Band gap and effective hole mass of crystals that contain cadmium

SIESTA 5.4.2 calculations with PW91 give the band gap and effective hole mass of the 10 crystals that contain cadmium listed here.

\begin{tabular}{lrrr}
\hline
crystal & structure & band gap (eV) & hole mass (mₑ) \\
\hline
Cs3Cd2PbF9 & P-3m1 & 3.3 & 1.148 \\
Mg3CdO4 & P3m1 & 1.2 & 1.123 \\
Mg6ZnCdO8 & Cm & 2.1 & 1.112 \\
Mg3CdS4 & Amm2 & 2.5 & 0.804 \\
CdSn3O4 & Cm & 0.4 & 0.676 \\
ZnIn4CdSe8 & C2 & 0.8 & 0.650 \\
CdS & P6\_3mc & 1.2 & 0.314 \\
Zn3CdO4 & Cm & 0.4 & 0.298 \\
ZnBe2Cd4HgSe8 & Cm & 0.8 & 0.240 \\
Cd4Te3Se & Cm & 0.4 & 0.154 \\
\hline
\end{tabular}

Band gap and effective hole mass tend to increase together across the table. One departure: ZnBe2Cd4HgSe8 exceeds CdSn3O4 in band gap (0.8 eV against 0.4 eV), while its effective hole mass of 0.240 mₑ is smaller than the 0.676 mₑ of CdSn3O4.

The trend also fails for Mg3CdS4 versus Mg3CdO4, where the larger band gap of Mg3CdS4 (2.5 eV vs. 1.2 eV) is accompanied by a smaller effective hole mass (0.804 mₑ vs. 1.123 mₑ). Among these crystals, Cs3Cd2PbF9 shows the largest effective hole mass and Cd4Te3Se the smallest, with 1.148 mₑ and 0.154 mₑ. A mean effective hole mass of 1.013 mₑ holds for the 3 crystals that contain magnesium, compared with 0.497 mₑ for the others.